Crystals that contain titanium compared by volume per atom and Fermi velocity

The table lists volume per atom and Fermi velocity for 11 crystals that contain titanium. All values were calculated with revPBE in SIESTA 5.4.2.

```json
[
  {"crystal": "TiRe2Mo (Heusler)", "volume per atom (Å³)": 15.47, "mean Fermi velocity (×10⁵ m/s)": 4.04},
  {"crystal": "TiNiSi2 (P4/mmm)", "volume per atom (Å³)": 13.08, "mean Fermi velocity (×10⁵ m/s)": 4.10},
  {"crystal": "Hf2TiMo (Heusler)", "volume per atom (Å³)": 19.53, "mean Fermi velocity (×10⁵ m/s)": 3.69},
  {"crystal": "TiMo (Cmmm)", "volume per atom (Å³)": 16.29, "mean Fermi velocity (×10⁵ m/s)": 4.24},
  {"crystal": "TiTaCN (R3m)", "volume per atom (Å³)": 10.69, "mean Fermi velocity (×10⁵ m/s)": 6.36},
  {"crystal": "TiNi (P4/nmm)", "volume per atom (Å³)": 13.86, "mean Fermi velocity (×10⁵ m/s)": 1.89},
  {"crystal": "TiNbRu2 (P4/mmm)", "volume per atom (Å³)": 15.52, "mean Fermi velocity (×10⁵ m/s)": 3.30},
  {"crystal": "TiAg (P4/nmm)", "volume per atom (Å³)": 17.57, "mean Fermi velocity (×10⁵ m/s)": 3.70},
  {"crystal": "TiTaRu2 (Heusler)", "volume per atom (Å³)": 15.57, "mean Fermi velocity (×10⁵ m/s)": 3.34},
  {"crystal": "TiMn2Mo (Heusler)", "volume per atom (Å³)": 13.42, "mean Fermi velocity (×10⁵ m/s)": 3.45},
  {"crystal": "TiTaSiGe (Cm)", "volume per atom (Å³)": 16.35, "mean Fermi velocity (×10⁵ m/s)": 4.40}
]
```

At the top for volume per atom stands Hf2TiMo, with 19.53 Å³. At the bottom stands TiTaCN, with 10.69 Å³. Here the Fermi velocity of a crystal does not help to predict its volume per atom.